The following table covers 11 crystals that contain nickel. The mean nearest-neighbour distance and formation energy given there were calculated in UPET with PET-OMat-S.

| crystal | mean nearest-neighbour distance (Å) | formation energy (eV/atom) |
|---|---|---|
| FeNiSiGe (P2_1) | 2.3353 | -0.316 |
| Ni3MoSi2Ge2 (Pm) | 2.3837 | -0.219 |
| Nb4Ni3P8 (P-4m2) | 2.3933 | -0.631 |
| V3Ni (Pm-3n) | 2.4005 | -0.163 |
| ZrNi4As2 (P4_2/mnm) | 2.4191 | -0.550 |
| MnFeNi2Ge2 (P-6m2) | 2.4208 | -0.197 |
| TiNiSiGe (Pm) | 2.4243 | -0.378 |
| NbZn2Ni9 (P4/mmm) | 2.5262 | -0.196 |
| VNiPt (Imm2) | 2.5990 | -0.431 |
| BaNi2GePb (I4mm) | 2.6315 | -0.286 |
| LaZnNi (P-62m) | 2.7684 | -0.406 |

The formation energy ranges from -0.631 eV/atom for Nb4Ni3P8 to -0.163 eV/atom for V3Ni. In this table, the formation energy and the mean nearest-neighbour distance do not appear to be related in any clear way.

Whether each of these crystals can be made is not something these calculations reveal, and a number of them exist only on paper.